**Point defects in crystals that contain arsenic: distance to the site's neighbours, change in volume per atom and maximum gap near the Fermi level**

For 9 point defects in crystals that contain arsenic, we calculated the distance to the site's neighbours, change in volume per atom and maximum gap near the Fermi level. The calculations used PBEsol and were carried out in VASP 6.6.1.

| crystal | crystal structure | defect | mean distance to neighbours (Å) | change in volume (%) | max. gap near the Fermi level (eV) |
|---|---|---|---|---|---|
| Ga2AsP | R3m | C-doped, cell of 28 atoms | 2.01 | -4.5 | 1.16 |
| SrInAs | P3m1 | 16.7% Na | 3.04 | -1.7 | 0.27 |
| Li2BiAsO6 | R3 | P-doped, cell of 40 atoms | 1.74 | -1.6 | 1.99 |
| Al2SbAs | P-4m2 | 12.5% Sn | 2.61 | 0.1 | 0.39 |
| AlIn3AsP3 | P3m1 | 8.33% Si | 2.50 | 0.4 | 0.48 |
| Al3AsP2 | Imm2 | Cd-doped, cell of 30 atoms | 2.55 | 1.1 | 1.17 |
| Al2AsP | P3m1 | Sn-doped, cell of 36 atoms | 2.60 | 1.3 | 1.23 |
| Al2Ga3As2P3 | Cm | 25% Mg | 2.53 | 1.3 | 1.12 |
| InAs | zinc blende | Te-doped, cell of 32 atoms | 2.80 | 1.8 | 0.21 |

- In most cases, the crystals with the larger distance to the site's neighbours show the smaller maximum gap near the Fermi level.
- Compare Sn-doped Al2AsP with AlIn3AsP3 with 8.33% Si. The distance to the site's neighbours is 2.60 Å for Sn-doped Al2AsP and 2.50 Å for AlIn3AsP3 with 8.33% Si. The maximum gap near the Fermi level is 1.23 eV for Sn-doped Al2AsP and 0.48 eV for AlIn3AsP3 with 8.33% Si. So Sn-doped Al2AsP has the larger distance to the site's neighbours but the larger maximum gap near the Fermi level.
- At the top of the maximum gap near the Fermi level scale sits P-doped Li2BiAsO6, with 1.99 eV. At the bottom sits Te-doped InAs, with 0.21 eV.